## Change in volume per atom, density of states near the Fermi level and distance to the site's neighbours across point defects in crystals that contain ruthenium

I ran r2SCAN calculations in the unnamed plane-wave code on 10 point defects in crystals that contain ruthenium, and the table below collects their change in volume per atom, density of states near the Fermi level and distance to the site's neighbours.

| crystal | crystal structure | defect | change in volume (%) | DOS within 0.4 eV of the Fermi level (states/eV per atom) | mean distance to neighbours (Å) |
|---|---|---|---|---|---|
| VRu | CsCl type | Ti-doped, cell of 32 atoms | 0.47 | 1.51 | 2.5966 |
| Ru | hcp | 4.17% Ag | 0.95 | 0.85 | 2.7217 |
| Hf3Ru2 | P6_3/m | Fe-doped, cell of 30 atoms | -1.10 | 0.73 | 2.2024 |
| RuO2 | rutile | 6.25% Cd | 1.72 | 0.60 | 2.1730 |
| ThRu2B2 | Fddd | 25% Fe | -3.67 | 0.36 | 1.9984 |
| CaRuO3 | Pnma | N-doped, cell of 40 atoms | 0.00 | 0.28 | 1.7738 |
| Ti4AlRu5 | P4/mmm | 5% Hf | 0.72 | 0.26 | 2.8571 |
| RuB2 | Pmmn | Ag-doped, cell of 48 atoms | 0.93 | 0.26 | 2.2816 |
| NbAlRu2 | Heusler | Cd-doped, cell of 32 atoms | 1.04 | 0.24 | 2.7393 |
| BaRu2O6 | P-31m | Co-doped, cell of 27 atoms | -1.30 | 0.18 | 1.8551 |

The highest density of states near the Fermi level in the table belongs to Ti-doped VRu, at 1.51 states/eV per atom, and the lowest to Co-doped BaRu2O6, at 0.18 states/eV per atom. Sorting by density of states near the Fermi level does not bring the distance to the site's neighbours into any recognisable order.